Below are calculated values of band gaps for 6 crystals of space group Immm that contain oxygen. The calculations used PBE+D3 in CP2K. PBEsol was used for the preceding structure relaxation. Mean atomic masses are taken from the formulas.

```json
[
  {"crystal": "Mg2ZnO3", "band gap (eV)": 2.8, "mean atomic mass (u)": 27.0},
  {"crystal": "Si3SnO8", "band gap (eV)": 3.4, "mean atomic mass (u)": 27.6},
  {"crystal": "MgZn2O3", "band gap (eV)": 1.7, "mean atomic mass (u)": 33.8},
  {"crystal": "Sr2Cu3O5", "band gap (eV)": 0.0, "mean atomic mass (u)": 44.6},
  {"crystal": "Zn2CdO3", "band gap (eV)": 0.2, "mean atomic mass (u)": 48.5},
  {"crystal": "Zn2SnO3", "band gap (eV)": 0.0, "mean atomic mass (u)": 49.6}
]
```

In this table, the mean atomic mass tends to be lower where the band gap is larger. Si3SnO8 and Mg2ZnO3 do not fit the tendency. The band gap is 3.4 eV for Si3SnO8 and 2.8 eV for Mg2ZnO3. The mean atomic mass is 27.6 u for Si3SnO8 and 27.0 u for Mg2ZnO3, so the mean atomic mass of Si3SnO8 is higher. Band gaps calculated with PBE+D3 are usually smaller than measured ones.